This table covers work function, band gap and surface energy for 10 films with (10-10) faces that contain zinc. The numbers come from calculations. They were run in VASP 6.6.1 with PBE.

| crystal | crystal structure | film | work function (eV) | band gap (eV) | surface energy (J/m²) |
|---|---|---|---|---|---|
| Li2MgZnAg4(10-10) | R-3m | 6.6 Å | 3.58 | 0.000 | 0.8 |
| ZnNiSn2(10-10) | P-3m1 | 3.7 Å | 4.26 | 0.000 | 0.7 |
| ZnPtSn2(10-10) | P-3m1 | 3.8 Å | 4.24 | 0.000 | 0.6 |
| LiZnSb(10-10) | P6_3mc | 3.9 Å | 4.16 | 0.000 | 0.6 |
| ZnGeN2(10-10) | R-3m | 3.5 Å | 5.11 | 0.000 | 1.3 |
| Zn(10-10) | hcp | 9.1 Å | 4.25 | 0.000 | 0.6 |
| ZnAu(10-10) | NiAs type | 10.5 Å | 4.15 | 0.000 | 0.5 |
| ZnCo(10-10) | NiAs type | 9.0 Å | 4.46 | 0.000 | 1.1 |
| Mg2Zn(10-10) | P-62m | 18.5 Å | 3.54 | 0.000 | 0.7 |
| LaZnNi(10-10) | P-62m | 12.6 Å | 2.72 | 0.000 | 1.1 |

The top value of the surface energy belongs to ZnGeN2(10-10): 1.3 J/m². The bottom value belongs to ZnAu(10-10): 0.5 J/m². The work function and the surface energy show no clear relation in this table.